The table lists mean nearest-neighbour distance and surface energy for 9 films that contain mercury. We compute all values with Stillinger-Weber in LAMMPS 22 Jul 2025.

| crystal | crystal structure | film | mean nearest-neighbour distance (Å) | surface energy (J/m²) |
|---|---|---|---|---|
| CdHg4S5(11-20) | R3m | 8.3 Å | 2.533 | 0.71 |
| CdHg2Se3(11-20) | P3m1 | 8.7 Å | 2.626 | 0.61 |
| CdHgSeS(11-20) | R3m | 8.5 Å | 2.550 | 0.72 |
| CdHgS2(11-20) | R3m | 10.5 Å | 2.529 | 0.79 |
| Cd5HgS6(010) | Cm | 12.6 Å | 2.527 | 0.92 |
| Cd4HgSe4S(11-20) | R3m | 8.6 Å | 2.592 | 0.75 |
| HgTe(110) | zinc blende | 6.9 Å | 2.797 | 0.42 |
| ZnCdHg4Se6(010) | Cm | 12.8 Å | 2.557 | 0.54 |
| ZnCd2Hg3Te3S3(010) | Cm | 6.5 Å | 2.532 | 0.59 |

- We see a general tendency for a higher surface energy to go with a smaller mean nearest-neighbour distance.
- Not every pair follows the pattern. For Cd4HgSe4S(11-20) and ZnCd2Hg3Te3S3(010), the surface energies are 0.75 J/m² and 0.59 J/m², so Cd4HgSe4S(11-20) has the higher surface energy, yet the mean nearest-neighbour distances are 2.592 Å and 2.532 Å, and the mean nearest-neighbour distance of Cd4HgSe4S(11-20) is the larger one.
- For the mean nearest-neighbour distance, HgTe(110) leads the table with 2.797 Å, and Cd5HgS6(010) comes last with 2.527 Å.